For 9 crystals that contain antimony we list here the band gap, formation energy, density and mean nearest-neighbour distance, which were obtained from calculations with r2SCAN+D4, carried out in the unnamed code.

| crystal | band gap (eV) | formation energy (eV/atom) | density (g/cm³) | mean nearest-neighbour distance (Å) |
|---|---|---|---|---|
| BiSbAs2O8 (Pm) | 3.87 | -1.43 | 5.781 | 1.751 |
| Al2In4SbAs3P2 (P1) | 0.81 | -0.41 | 4.865 | 2.485 |
| BiSbSe3 (Pnma) | 1.14 | -0.36 | 6.669 | 2.704 |
| In3Sb2As (I-4m2) | 0.00 | -0.25 | 5.635 | 2.746 |
| GaIn2Sb2As (P3m1) | 0.00 | -0.24 | 5.607 | 2.651 |
| In4Sb3As (P-43m) | 0.00 | -0.24 | 5.633 | 2.734 |
| AlGa4InSb6 (R3) | 0.28 | -0.20 | 5.391 | 2.659 |
| BiSbTe3 (R3m) | 0.53 | -0.20 | 6.932 | 3.062 |
| Bi5Sb3 (R3m) | 0.00 | 0.00 | 8.560 | 3.001 |

Comparing the mean nearest-neighbour distance with the formation energy, one finds that the two mostly rise together, a larger mean nearest-neighbour distance going with a higher formation energy in most of the table. Compare In3Sb2As and AlGa4InSb6. Although the mean nearest-neighbour distance of In3Sb2As is larger (2.746 Å against 2.659 Å), its formation energy (-0.25 eV/atom) is lower than the -0.20 eV/atom of AlGa4InSb6. The highest formation energy in the table belongs to Bi5Sb3 and the lowest to BiSbAs2O8, the two values being 0.00 eV/atom and -1.43 eV/atom.